**Calculated formation energy and mean nearest-neighbour distance for crystals that contain lithium**

Listed here are 13 crystals that contain lithium with their formation energy and mean nearest-neighbour distance. These are calculated values, obtained with SevenNet-l3i5+D3(BJ) in SevenNet, not measurements. Unlike the other columns, the mean atomic mass was not calculated but simply taken from the formula.

```
crystal              mean atomic mass (u)  formation energy (eV/atom)  mean nearest-neighbour distance (Å)
BaLiTeF (P4/nmm)                     72.7                     -2.3760                                2.720
RbLiBrF (R3m)                        47.8                     -2.1986                                2.629
CaLiGaAs2 (P3m1)                     53.3                     -0.7952                                2.555
NaLiTa2S6 (R32)                      58.4                     -1.0357                                2.427
LiAlSe2 (Pna2_1)                     48.0                     -1.0743                                2.416
Li2MgNb2O7 (I4/mmm)                  28.0                     -2.3523                                2.031
NaLiNbSbO6 (R3)                      34.1                     -2.0869                                2.008
Li2SnF6 (P321)                       27.4                     -2.8068                                1.988
LiZr2AlO6 (Pmm2)                     31.2                     -2.7951                                1.981
Li4Ta3NbO12 (R3)                     42.8                     -2.6939                                1.944
Li8ZrO6 (R-3)                        16.2                     -2.3057                                1.926
Li8SnO6 (R-3)                        18.0                     -1.9977                                1.915
Li8GeO6 (R-3)                        14.9                     -1.9977                                1.910
```

Of the crystals listed, BaLiTeF has the largest mean nearest-neighbour distance, at 2.720 Å, and Li8GeO6 has the smallest mean nearest-neighbour distance, at 1.910 Å. Broadly, the mean nearest-neighbour distance follows the mean atomic mass: a higher mean atomic mass mostly goes with a larger mean nearest-neighbour distance.

Li4Ta3NbO12 and Li2MgNb2O7 show an exception. The mean atomic mass is higher for Li4Ta3NbO12 (42.8 u, against 28.0 u for Li2MgNb2O7), yet the mean nearest-neighbour distance of Li4Ta3NbO12 is smaller: 1.944 Å against 2.031 Å. Another case that does not follow the tendency involves NaLiTa2S6 and RbLiBrF. With 58.4 u, the mean atomic mass of NaLiTa2S6 is higher than the 47.8 u of RbLiBrF, while the mean nearest-neighbour distance of NaLiTa2S6 is smaller, 2.427 Å against 2.629 Å.